This table holds calculated values of the mean nearest-neighbour distances for 7 crystals that contain ytterbium, obtained with PBEsol in the unnamed plane-wave code. The column for mean atomic mass comes from the formula alone and not from the calculations.

| crystal | structure | mean nearest-neighbour distance (Å) | mean atomic mass (u) |
|---|---|---|---|
| YbTlSeS | R3m | 2.845 | 122.1 |
| RbYbSeS | R3m | 2.889 | 92.4 |
| YbTiWO6 | P4mm | 1.945 | 55.6 |
| YbSi | Cmcm | 2.682 | 100.6 |
| RbYb2TlSe2S2 | R3m | 2.867 | 107.3 |
| YbC6 | P6_3/mmc | 1.609 | 35.0 |
| YbTe | rock salt | 3.079 | 150.3 |

The mean nearest-neighbour distance ranges from 1.609 Å for YbC6 to 3.079 Å for YbTe. Where the mean atomic mass is higher, the mean nearest-neighbour distance is mostly larger too. The tendency does not hold for YbTlSeS and RbYbSeS. With 122.1 u against 92.4 u, YbTlSeS has the higher mean atomic mass, yet its mean nearest-neighbour distance is smaller: 2.845 Å against 2.889 Å.